Calculated values: density of states near the Fermi level and elastic constant C12 of crystals of the Cu3Au type

The table below lists the density of states near the Fermi level and elastic constant C12 of 11 crystals of the Cu3Au type, calculated with PBEsol in the unnamed plane-wave code. No calculation is involved in the mean atomic mass, which is obtained from the formula of each crystal.

| crystal | DOS within 0.2 eV of the Fermi level (states/eV per atom) | mean atomic mass (u) | C12 (GPa) |
|---|---|---|---|
| PtIr3 | 1.227 | 192.9 | 259.9 |
| VPt3 | 1.065 | 159.0 | 214.6 |
| ZnPt3 | 0.847 | 162.7 | 210.9 |
| NiPt3 | 1.582 | 161.0 | 221.4 |
| Ni3Pt | 1.604 | 92.8 | 193.1 |
| TaPt3 | 1.257 | 191.5 | 233.8 |
| PdRu3 | 1.157 | 102.4 | 218.1 |
| CoAu3 | 1.608 | 162.5 | 160.0 |
| NbPt3 | 1.341 | 169.5 | 226.7 |
| Be3Ni | 0.316 | 21.4 | 144.8 |
| LiAl3 | 0.324 | 22.0 | 36.7 |

In most cases, a crystal with a higher mean atomic mass than another also has the higher elastic constant C12 of the two. Compared with PdRu3, CoAu3 has a higher mean atomic mass (162.5 u versus 102.4 u) but a lower elastic constant C12 (160.0 GPa versus 218.1 GPa), contrary to the general pattern. At 259.9 GPa, PtIr3 has the highest elastic constant C12 in the table, and LiAl3, at 36.7 GPa, has the lowest. A mean elastic constant C12 of 222.9 GPa is found for the 7 crystals that contain platinum, against 139.9 GPa for all others in the table. In the series VPt3 214.6 GPa, NbPt3 226.7 GPa, TaPt3 233.8 GPa, where one element is replaced by the next one down in the same group, the elastic constant C12 rises at each step.